Calculated with SCAN in VASP: densities of states near the Fermi level for 11 crystals of space group R3m. All structures had been relaxed with PBEsol before these calculations. The mean atomic mass column comes from the formula, not from the calculations.

| crystal | mean atomic mass (u) | DOS within 0.2 eV of the Fermi level (states/eV per atom) |
|---|---|---|
| VGe2Sb | 79.5 | 0.71 |
| V2NiIrSi2 | 68.2 | 0.65 |
| TaSi4C5 | 35.3 | 0.24 |
| GaAgSeO | 68.1 | 0.22 |
| GeSn3C4 | 59.6 | 0.16 |
| SrAg4BiSb | 121.4 | 0.16 |
| Ge7Pb3 | 113.0 | 0.14 |
| Sn2C3 | 54.7 | 0.14 |
| SiGe5Sn2 | 78.6 | 0.13 |
| Si2C3 | 18.4 | 0.09 |
| AlBSb2 | 70.3 | 0.04 |

In this set, mean atomic mass does not follow density of states near the Fermi level in any clear way. Density of states near the Fermi level spans from 0.04 states/eV per atom for AlBSb2 to 0.71 states/eV per atom for VGe2Sb.